## Calculated work function and mean nearest-neighbour distance of single layers

The table below lists the work function and mean nearest-neighbour distance of 8 single layers, all calculated with PBEsol in Quantum ESPRESSO 7.5.

```
crystal    work function (eV)  mean nearest-neighbour distance (Å)
ReTe2                   3.805                               2.6865
Au2Te2Se                4.794                               2.7162
NbWTe2S2                4.917                               2.5175
TaSnTe2S2               4.933                               2.6110
TaW2MoSe8               5.396                               2.5320
Ti2SeS3                 5.601                               2.4141
CoF2                    5.850                               2.0319
HfMoS4                  6.185                               2.4343
```

The largest mean nearest-neighbour distance in the table belongs to Au2Te2Se (2.7162 Å), the smallest to CoF2 (2.0319 Å). Crystals with a larger work function tend to have a smaller mean nearest-neighbour distance, though the rule is not without exceptions. Au2Te2Se is an exception: its work function is larger than that of ReTe2 (4.794 eV against 3.805 eV), yet its mean nearest-neighbour distance is larger, 2.7162 Å against 2.6865 Å.